Calculated mean nearest-neighbour distance and density of crystals that contain caesium

The mean nearest-neighbour distance and density listed here for 20 crystals that contain caesium are calculated values (SevenNet-0, SevenNet 0.13.0).

```
crystal            structure  mean nearest-neighbour distance (Å)  density (g/cm³)
CsGaCl3                Fm-3m                                2.738            3.445
CsSi                    Cmcm                                3.066            3.549
CsRbSnBr6              F-43m                                2.935            3.971
CsRbPb2Br6            P4/mmm                                3.241            4.287
CsCu2Cl3                Cmcm                                2.551            3.746
CsSnBr3     cubic perovskite                                3.192            3.982
CsNiF3      cubic perovskite                                2.297            5.405
CsAuF2                  R-3m                                2.701            7.307
Cs2ScInF6              Fm-3m                                2.369            4.269
CsRb3H2Br2            I4/mmm                                3.377            2.751
CsRbPdIBr5              Imm2                                2.833            4.254
CsClO3                   R3m                                1.875            3.363
CsW2O6                 Fd-3m                                2.115            6.818
CsLaAl2Ge2              Pmm2                                2.822            4.778
Cs3ScI6                Fm-3m                                3.310            3.626
Cs2InAgBr6             Fm-3m                                2.998            4.537
CsMgCl3                 R-3m                                2.763            3.038
Cs3Bi                  Fm-3m                                4.011            5.078
CsCdBr3     cubic perovskite                                3.041            4.545
CsNaBeF4                P6_3                                1.881            3.063
```

Cs3Bi has the largest mean nearest-neighbour distance in the table (4.011 Å), and CsClO3 has the smallest mean nearest-neighbour distance (1.875 Å). Here the density gives no clear indication of the mean nearest-neighbour distance.